Maximum zone-centre phonon frequency without LO shift, mean nearest-neighbour distance and minimum optical phonon frequency across crystals of space group P2

The table below lists the maximum zone-centre phonon frequency without LO shift, mean nearest-neighbour distance and minimum optical phonon frequency of 13 crystals of space group P2, all calculated with PET-MAD-S 1.6 in UPET.

```json
[
  {"crystal": "TiVMoSi6", "max. phonon at Γ, no LO shift (cm⁻¹)": 423.3, "mean nearest-neighbour distance (Å)": 2.496, "min. optical phonon at Γ (cm⁻¹)": 184},
  {"crystal": "TaNbMoSi6", "max. phonon at Γ, no LO shift (cm⁻¹)": 409.9, "mean nearest-neighbour distance (Å)": 2.551, "min. optical phonon at Γ (cm⁻¹)": 155},
  {"crystal": "TaNbSi4", "max. phonon at Γ, no LO shift (cm⁻¹)": 390.2, "mean nearest-neighbour distance (Å)": 2.566, "min. optical phonon at Γ (cm⁻¹)": 125},
  {"crystal": "ZrTiTa4Si12", "max. phonon at Γ, no LO shift (cm⁻¹)": 390.7, "mean nearest-neighbour distance (Å)": 2.549, "min. optical phonon at Γ (cm⁻¹)": 118},
  {"crystal": "GaCuW2O8", "max. phonon at Γ, no LO shift (cm⁻¹)": 824.2, "mean nearest-neighbour distance (Å)": 1.878, "min. optical phonon at Γ (cm⁻¹)": 90},
  {"crystal": "NaAlMo2O8", "max. phonon at Γ, no LO shift (cm⁻¹)": 898.0, "mean nearest-neighbour distance (Å)": 1.845, "min. optical phonon at Γ (cm⁻¹)": 87},
  {"crystal": "ZrWGe4", "max. phonon at Γ, no LO shift (cm⁻¹)": 262.2, "mean nearest-neighbour distance (Å)": 2.660, "min. optical phonon at Γ (cm⁻¹)": 87},
  {"crystal": "AlAuMo2O8", "max. phonon at Γ, no LO shift (cm⁻¹)": 815.4, "mean nearest-neighbour distance (Å)": 1.867, "min. optical phonon at Γ (cm⁻¹)": 70},
  {"crystal": "ZnCdW2O8", "max. phonon at Γ, no LO shift (cm⁻¹)": 875.6, "mean nearest-neighbour distance (Å)": 1.883, "min. optical phonon at Γ (cm⁻¹)": 64},
  {"crystal": "Si4GeSn3", "max. phonon at Γ, no LO shift (cm⁻¹)": 421.4, "mean nearest-neighbour distance (Å)": 2.486, "min. optical phonon at Γ (cm⁻¹)": 60},
  {"crystal": "Si10GeSn5", "max. phonon at Γ, no LO shift (cm⁻¹)": 452.3, "mean nearest-neighbour distance (Å)": 2.461, "min. optical phonon at Γ (cm⁻¹)": 60},
  {"crystal": "TiNbAl4", "max. phonon at Γ, no LO shift (cm⁻¹)": 354.0, "mean nearest-neighbour distance (Å)": 2.708, "min. optical phonon at Γ (cm⁻¹)": -100},
  {"crystal": "AlCuMo2Se8", "max. phonon at Γ, no LO shift (cm⁻¹)": 325.4, "mean nearest-neighbour distance (Å)": 2.489, "min. optical phonon at Γ (cm⁻¹)": -118}
]
```

Of all the crystals here, NaAlMo2O8 has the smallest mean nearest-neighbour distance, 1.845 Å, and TiNbAl4 the largest, 2.708 Å. Mean nearest-neighbour distance and maximum zone-centre phonon frequency without LO shift tend to move in opposite directions here. The crystals with a larger mean nearest-neighbour distance mostly show a lower maximum zone-centre phonon frequency without LO shift. Compare TaNbMoSi6 and AlCuMo2Se8: TaNbMoSi6 has a mean nearest-neighbour distance of 2.551 Å and AlCuMo2Se8 one of 2.489 Å, so TaNbMoSi6 has the larger mean nearest-neighbour distance. Its maximum zone-centre phonon frequency without LO shift is higher, though: 409.9 cm⁻¹ for TaNbMoSi6, 325.4 cm⁻¹ for AlCuMo2Se8. A negative number in the phonon table marks an imaginary frequency. That means the structure is not stable in this form.